### Formation energy and elastic constant C11 of crystals of space group P-3m1

Here we compare 17 crystals of space group P-3m1. For each one the table gives the formation energy and elastic constant C11. The values come from PET-OMat-S calculations in UPET 0.3.1.

```
crystal      formation energy (eV/atom)  C11 (GPa)
Rb2PtSi2                         −0.047      13.95
CdAuSn2                          −0.097      57.70
LiCrTe2                          −0.546      85.95
CrAuS2                           −0.220     117.21
MnZnS2                           −0.509     119.15
NiPt2Si6                         −0.381     151.81
NiPtSn2                          −0.436     152.65
Ti3MoGe2                         −0.478     236.28
AlIn2N3                          −0.120     326.86
Al6Co2RhIr3                      −0.867     340.06
FeCoSi                           −0.416     341.34
HfVN2                            −1.151     377.97
Sc2AlN3                          −1.672     407.78
Zr2RuN3                          −1.095     458.61
Zr2CrCN2                         −1.051     461.39
ZrTa5C6                          −0.704     526.80
AlMoN2                           −0.765     528.91
```

The elastic constant C11 and the formation energy tend to move in opposite directions. A higher elastic constant C11 usually goes with a lower formation energy. An exception is AlIn2N3 against LiCrTe2. Its elastic constant C11 is higher (326.86 GPa against 85.95 GPa), yet its formation energy is higher (−0.120 eV/atom against −0.546 eV/atom).

Another exception comes from ZrTa5C6 and HfVN2. The elastic constant C11 of ZrTa5C6 is 526.80 GPa, and that of HfVN2 is 377.97 GPa. So ZrTa5C6 has the higher elastic constant C11. Still, its formation energy of −0.704 eV/atom is higher than the −1.151 eV/atom of HfVN2. Group the crystals. Those that contain zirconium (3 of them) average 482.27 GPa in elastic constant C11. The remaining ones average 232.69 GPa.